Below are the maximum atomic spin moment and lattice parameter a for 7 crystals of space group P4/mmm. I obtained every value from revTPSS calculations run in VASP.

| crystal | max. spin moment of an atom (μB) | a (Å) |
|---|---|---|
| TiMo | 0.2 | 2.637 |
| Fe3Co2Pd | 2.9 | 2.739 |
| Fe3Co2Pt | 2.9 | 2.741 |
| TaCrN2 | 2.5 | 3.047 |
| NbVN2 | 1.2 | 3.058 |
| Mn2FeSnC | 1.3 | 3.839 |
| FeRe2SnC | 1.4 | 4.132 |

In this table, the maximum atomic spin moment and the lattice parameter a show no clear connection.